We calculate volume per atom and effective hole mass for 11 crystals that contain aluminium with PBEsol, using Quantum ESPRESSO 7.5, and list them below. The formula alone fixes the mean atomic mass, so no calculation enters that column.

| crystal | structure | mean atomic mass (u) | volume per atom (Å³) | hole mass (mₑ) |
|---|---|---|---|---|
| AlGa2As3 | I-4m2 | 65.20 | 22.74 | 0.12 |
| Al2GaAs3 | I-4m2 | 58.08 | 22.84 | 0.18 |
| AlIn2N3 | Imm2 | 49.77 | 13.56 | 0.20 |
| Al3SbAsP | P3m1 | 51.43 | 23.96 | 0.24 |
| Al3SbAs2 | Cmc2_1 | 58.76 | 24.79 | 0.26 |
| ZnAlAsS | R3m | 49.84 | 21.07 | 0.27 |
| MgAl2Se4 | spinel | 56.31 | 22.07 | 0.62 |
| Sc3AlIn3N7 | Cm | 43.17 | 11.36 | 0.73 |
| ScAlGa2N4 | P-4m2 | 33.43 | 11.83 | 0.90 |
| Zn6AlGa2BN8 | P1 | 37.87 | 13.21 | 1.05 |
| ZrAl2PbO6 | R32 | 44.84 | 10.43 | 1.25 |

A larger volume per atom mostly goes with a higher mean atomic mass. Not every pair follows the rule. The volume per atom of Al3SbAsP is larger than that of AlGa2As3, 23.96 Å³ against 22.74 Å³, yet its mean atomic mass, 51.43 u, is lower than that of AlGa2As3, 65.20 u. Of the crystals listed, 5 contain arsenic. Their mean volume per atom is 23.08 Å³, that of the others 13.74 Å³. The volume per atom is largest for Al3SbAs2, at 24.79 Å³, and smallest for ZrAl2PbO6, at 10.43 Å³.